## Effective electron mass, minimum direct gap and volume per atom of crystals that contain oxygen

For 10 crystals that contain oxygen I give here the effective electron mass, minimum direct gap and volume per atom. The values come from my own calculations with PBE, run in the unnamed code. I did not calculate the mean atomic mass: it follows from the formula alone.

```
crystal	electron mass (mₑ)	minimum direct gap (eV)	mean atomic mass (u)	volume per atom (Å³)
BeSO4 (F-43m)	0.7	6.10	17.5	15.129
YScAl2O6 (P4/mmm)	0.7	2.50	28.4	9.960
ScInSi2O7 (C2)	0.5	3.50	29.8	12.108
BaSrCa2Ti4O12 (I4/mmm)	0.6	1.88	34.4	12.150
YGaO3 (R32)	0.4	3.19	41.3	12.404
CaSnO3 (cubic perovskite)	0.2	2.38	41.4	13.407
MgCd2WO6 (I4/m)	0.3	1.76	52.9	11.925
Sr2ZrPbO6 (P4mm)	0.2	1.09	57.0	15.311
Sr2HfPbO6 (Fm-3m)	0.3	2.32	65.7	14.923
HfSnPb2O6 (Pmm2)	0.4	2.24	80.8	14.461
```

Of the crystals listed, BeSO4 has the largest minimum direct gap, 6.10 eV, and Sr2ZrPbO6 the smallest, 1.09 eV. I see a general tendency for the mean atomic mass to be lower in crystals whose minimum direct gap is larger.

The mean atomic mass of CaSnO3 is higher than that of BaSrCa2Ti4O12 (41.4 u against 34.4 u), even though CaSnO3 has the larger minimum direct gap (2.38 eV against 1.88 eV). Averaged over the 3 crystals that contain strontium, the minimum direct gap comes to 1.76 eV, against 3.10 eV for the rest.